## Results for films with (100) faces that contain tin: surface energy and work function

For this sheet I ran PBE calculations in VASP 6.6.1 on 9 films with (100) faces that contain tin. The table gives the resulting surface energy and work function.

```
crystal          crystal structure    film  surface energy (J/m²)  work function (eV)
Sc2Ni2Sn(100)               P4/mbm   3.6 Å                  1.407                 3.3
AuPdSn8(100)                  C222   6.6 Å                  0.393                 3.9
SnPb4Se5(100)               I4/mmm   6.6 Å                  0.460                 4.0
Sn(100)                   I4_1/amd  17.8 Å                  0.380                 4.0
GaSn(100)                    I-4m2  11.1 Å                  0.298                 4.1
Cu2AgAuSn2(100)               I4mm   4.2 Å                  0.687                 4.2
AuSn2(100)                    Pbca   3.5 Å                  0.438                 4.4
Cu2AuSn(100)                  Ama2   4.4 Å                  0.772                 4.5
Si2Ge2SnC(100)                Imm2   7.7 Å                  1.048                 4.7
```

In this table Sc2Ni2Sn(100) has the highest surface energy, 1.407 J/m², and GaSn(100) the lowest, 0.298 J/m². Sorting the crystals by surface energy does not bring their work function into any recognisable order.